Table of effective hole mass and band gap for crystals that contain aluminium

Calculations with PBE, performed in Quantum ESPRESSO, provide the effective hole mass and band gap of 12 crystals that contain aluminium, which are shown in the table. Before these calculations, the structures had been relaxed with PBEsol. The column for mean atomic mass comes from the chemical formula alone and not from the calculations.

| crystal | structure | mean atomic mass (u) | hole mass (mₑ) | band gap (eV) |
|---|---|---|---|---|
| AlBO3 | R-3c | 17.16 | 1.292 | 5.918 |
| Y2ScAlO6 | R3 | 34.57 | 1.143 | 4.780 |
| YScAl2O6 | I-42m | 28.38 | 1.084 | 3.073 |
| YAlN2 | P3m1 | 35.98 | 1.923 | 1.819 |
| Al5AsP4 | I-4 | 33.37 | 0.331 | 1.547 |
| Al3AsP2 | P3m1 | 36.30 | 0.311 | 1.341 |
| AlGaAsP | Pmm2 | 50.65 | 0.217 | 1.248 |
| Al6Sb2As3P | Cm | 55.10 | 0.241 | 1.126 |
| GaAlAs2 | P-4m2 | 61.64 | 0.161 | 1.067 |
| Al2InAs3 | P3m1 | 65.59 | 0.165 | 0.840 |
| AlGa2In3N6 | P31m | 49.58 | 0.266 | 0.595 |
| Al2GaInSb4 | Pmm2 | 90.69 | 0.092 | 0.510 |

The mean atomic mass and the effective hole mass tend to move in opposite directions: most crystals with a higher mean atomic mass have a smaller effective hole mass. The comparison of YAlN2 with YScAl2O6 runs against this pattern. Although YAlN2 has a higher mean atomic mass (35.98 u versus 28.38 u), its effective hole mass of 1.923 mₑ is larger than that of YScAl2O6 (1.084 mₑ).